**Crystals that contain caesium compared by Poisson's ratio, Young's modulus and mean nearest-neighbour distance**

Each row of the table is one of 13 crystals that contain caesium, and the columns give the Poisson's ratio, Young's modulus and mean nearest-neighbour distance. These values were obtained by calculation with MACE-MPA-0 in MACE.

| crystal | structure | Poisson's ratio | Young's modulus (GPa) | mean nearest-neighbour distance (Å) |
|---|---|---|---|---|
| CsRb3 | Fm-3m | 0.378 | 4.37 | 4.91 |
| Cs2HfCl6 | Fm-3m | 0.256 | 9.34 | 2.76 |
| CsAlSe2 | Fd-3m | 0.434 | 11.17 | 2.88 |
| CsCaI3 | Cmcm | 0.289 | 16.91 | 3.32 |
| Cs2AuAsI6 | P4/mmm | 0.276 | 21.51 | 3.15 |
| Cs2K3CuTeO2 | P-4m2 | 0.312 | 22.74 | 2.62 |
| CsRb5Br2O2 | I4/mmm | 0.259 | 27.58 | 3.02 |
| CsSnCl3 | cubic perovskite | 0.283 | 28.65 | 3.05 |
| CsCdCl3 | cubic perovskite | 0.282 | 34.28 | 2.89 |
| CsPd2O3 | R-3m | 0.338 | 50.21 | 2.20 |
| Cs2NaMoF6 | Fm-3m | 0.274 | 51.50 | 2.37 |
| CsKFe4As4 | Cmmm | 0.296 | 71.02 | 2.57 |
| CsLiTa2O6 | R3m | 0.373 | 83.51 | 2.03 |

Scanning the mean nearest-neighbour distance column, you will find the largest value for CsRb3, at 4.91 Å, and the smallest for CsLiTa2O6, at 2.03 Å. In this table, mean nearest-neighbour distance and Young's modulus tend to pull against each other, with a larger mean nearest-neighbour distance in most cases pairing with a lower Young's modulus. Not every pair follows this rule. CsSnCl3 has a larger mean nearest-neighbour distance than Cs2HfCl6 (3.05 Å against 2.76 Å), yet its Young's modulus is higher: 28.65 GPa against 9.34 GPa. Cs2K3CuTeO2 and CsKFe4As4 have nearly the same mean nearest-neighbour distance, 2.62 Å and 2.57 Å, but clearly different Young's modulus: 22.74 GPa against 71.02 GPa.